# Computed linear thermal expansion coefficient at 300 K and bulk modulus across crystals of three elements

This brief covers 10 crystals of three elements. Their linear thermal expansion coefficient at 300 K and bulk modulus were calculated with PET-OMAD-S, run in UPET.

```
crystal      structure  linear thermal expansion at 300 K (×10⁻⁶/K)  bulk modulus (GPa)
Al4AsP3          P-4m2                                          3.2                78.9
TiVC2            P-6m2                                          5.0               221.2
MgCd3Te4         P-4m2                                          5.5                38.8
Ti3RuOs2         P-3m1                                          7.2               224.3
Cu3PSe4          P-43m                                          8.2                73.0
Sc3TlB           Pm-3m                                          8.9                74.2
LiInSi    half-Heusler                                         17.7                50.6
LiMg2Ag3         P-3m1                                         25.1                60.4
BaSr2Hg3         P-3m1                                         25.4                29.1
Na8Se3S          Pm-3m                                         30.1                26.3
```

On the whole, the bulk modulus falls as the linear thermal expansion coefficient at 300 K rises. For Sc3TlB and MgCd3Te4 the order is different: Sc3TlB has the larger linear thermal expansion coefficient at 300 K (8.9 ×10⁻⁶/K versus 5.5 ×10⁻⁶/K), while its bulk modulus (74.2 GPa) is higher than that of MgCd3Te4 (38.8 GPa).

Similarly, Ti3RuOs2 has a larger linear thermal expansion coefficient at 300 K than Al4AsP3, at 7.2 ×10⁻⁶/K compared with 3.2 ×10⁻⁶/K, while its bulk modulus is higher, at 224.3 GPa compared with 78.9 GPa. The highest bulk modulus belongs to Ti3RuOs2 and the lowest bulk modulus to Na8Se3S.